For 9 crystals that contain tin I give here the bulk modulus, volume per atom, density and formation energy. The values come from my own calculations with MACE-MPA-0, run in MACE.

| crystal | structure | bulk modulus (GPa) | volume per atom (Å³) | density (g/cm³) | formation energy (eV/atom) |
|---|---|---|---|---|---|
| MgZnSn2Sb4 | I-4 | 43 | 33.753 | 5.0 | −0.0889 |
| AgSnBi | R-3m | 28 | 30.163 | 8.0 | 0.0437 |
| SiGe4Sn | P2_1 | 64 | 24.598 | 4.9 | 0.0322 |
| Si8SnC | R3m | 81 | 19.791 | 3.0 | 0.2528 |
| Fe2SnPb | P-6m2 | 95 | 18.905 | 9.6 | 0.1912 |
| K3Ba2NaSn2O8 | P1 | 45 | 17.889 | 4.5 | −1.8841 |
| Fe3Co2NiSn6 | Cmmm | 116 | 17.491 | 8.4 | −0.0763 |
| Cu2AgSn | Cmcm | 87 | 16.134 | 9.1 | 0.0459 |
| Pd6SiGeSn | P-6 | 137 | 15.886 | 10.0 | −0.5898 |

The highest bulk modulus in the table belongs to Pd6SiGeSn (137 GPa), the lowest to AgSnBi (28 GPa). A larger volume per atom mostly goes with a lower bulk modulus in this table.

The tendency does not hold for Si8SnC and K3Ba2NaSn2O8: with 19.791 Å³ the volume per atom of Si8SnC is larger than the 17.889 Å³ of K3Ba2NaSn2O8, while the bulk modulus of Si8SnC, 81 GPa, is higher than that of K3Ba2NaSn2O8, 45 GPa. With volumes per atom of 16.134 Å³ and 15.886 Å³, Cu2AgSn and Pd6SiGeSn are almost alike in this respect. Their bulk moduli, 87 GPa and 137 GPa, are not.